## Calculated density of states near the Fermi level, surface energy and band gap for films with (010) faces that contain oxygen

What follows is a table of 9 films with (010) faces that contain oxygen with their density of states near the Fermi level, surface energy and band gap. None of the values is measured. All were calculated at the r2SCAN level using the unnamed code.

| crystal | crystal structure | film | DOS within 0.2 eV of the Fermi level (states/eV per atom) | surface energy (J/m²) | band gap (eV) |
|---|---|---|---|---|---|
| TiIrO4(010) | Cmmm | 12.9 Å | 0.455 | 1.048 | 0.000 |
| YWO4(010) | Cmmm | 3.4 Å | 0.515 | 1.110 | 0.000 |
| NbWO4(010) | Cmmm | 14.1 Å | 0.434 | 1.266 | 0.000 |
| TiNbO4(010) | Cmmm | 3.4 Å | 0.357 | 1.139 | 0.000 |
| TiWO4(010) | Cmmm | 10.3 Å | 0.667 | 1.017 | 0.000 |
| AlWO4(010) | P2_1/c | 6.8 Å | 0.430 | 1.174 | 0.000 |
| Cd5HgO6(010) | C2/m | 10.0 Å | 0.186 | 1.502 | 0.000 |
| TiNb3O8(010) | Cmmm | 10.4 Å | 0.550 | 0.844 | 0.000 |
| ScWO4(010) | Cmmm | 10.4 Å | 0.484 | 0.804 | 0.000 |

As a rule, though not a strict one, the crystals with a higher surface energy are those with a lower density of states near the Fermi level. One exception is NbWO4(010) compared with TiNbO4(010). Although the surface energy of NbWO4(010) is higher, at 1.266 J/m² against 1.139 J/m², its density of states near the Fermi level of 0.434 states/eV per atom is higher than the 0.357 states/eV per atom of TiNbO4(010).

We see the same kind of departure with TiWO4(010) and ScWO4(010). Here the surface energy is higher for TiWO4(010) (1.017 J/m²) than for ScWO4(010) (0.804 J/m²), and still the density of states near the Fermi level of TiWO4(010) is higher, at 0.667 states/eV per atom as opposed to 0.484 states/eV per atom for ScWO4(010). The highest surface energy in the table belongs to Cd5HgO6(010), at 1.502 J/m², and the lowest to ScWO4(010), at 0.804 J/m².